### Table of density, volume per atom and formation energy for crystals that contain bismuth

For 11 crystals that contain bismuth, the density, volume per atom and formation energy were calculated with SevenNet-l3i5 in SevenNet and collected in the table below. Mean atomic masses were taken from the formulas, not from the calculations. These calculations did not show whether all of these crystals can be made, and some of them exist only on paper.

```
crystal       structure  mean atomic mass (u)  density (g/cm³)  volume per atom (Å³)  formation energy (eV/atom)
Na3Bi          P6_3/mmc                  69.5            3.632                31.765                       -0.40
YbPdBi     half-Heusler                 162.8           10.435                25.909                       -0.80
Cd2BiSbO6            R3                  65.2            7.572                14.289                       -1.24
NaBiO2             C2/c                  66.0            6.856                15.984                       -1.38
Li6BiAsO8            P2                  28.3            4.824                 9.757                       -1.66
TaPb2BiO6          I4/m                  90.0            9.710                15.396                       -1.72
DyBi2ClO4        P4/mmm                  85.0            8.189                17.233                       -2.06
LiZr2BiO6        P4/mmm                  49.4            5.770                14.227                       -2.38
NaZr2BiO6        P4/mmm                  51.0            5.911                14.339                       -2.42
KZr2BiO6         P4/mmm                  52.7            6.008                14.552                       -2.46
LaTi2BiO6           R32                  54.0            7.224                12.404                       -2.63
```

The volume per atom ranged from 9.757 Å³ for Li6BiAsO8 to 31.765 Å³ for Na3Bi. A higher mean atomic mass tended to go with a larger volume per atom in this table. Cd2BiSbO6 and KZr2BiO6 did not fit this. The mean atomic mass of Cd2BiSbO6 was higher (65.2 u against 52.7 u), but its volume per atom, 14.289 Å³, was smaller than the 14.552 Å³ of KZr2BiO6. TaPb2BiO6 compared with Na3Bi is an exception too. Although the mean atomic mass of TaPb2BiO6 is higher (90.0 u against 69.5 u), its volume per atom is smaller: 15.396 Å³ against 31.765 Å³. The series LiZr2BiO6 14.227 Å³, NaZr2BiO6 14.339 Å³, KZr2BiO6 14.552 Å³ differed in only one element, taken from successive rows of one group, and its volume per atom increased step by step.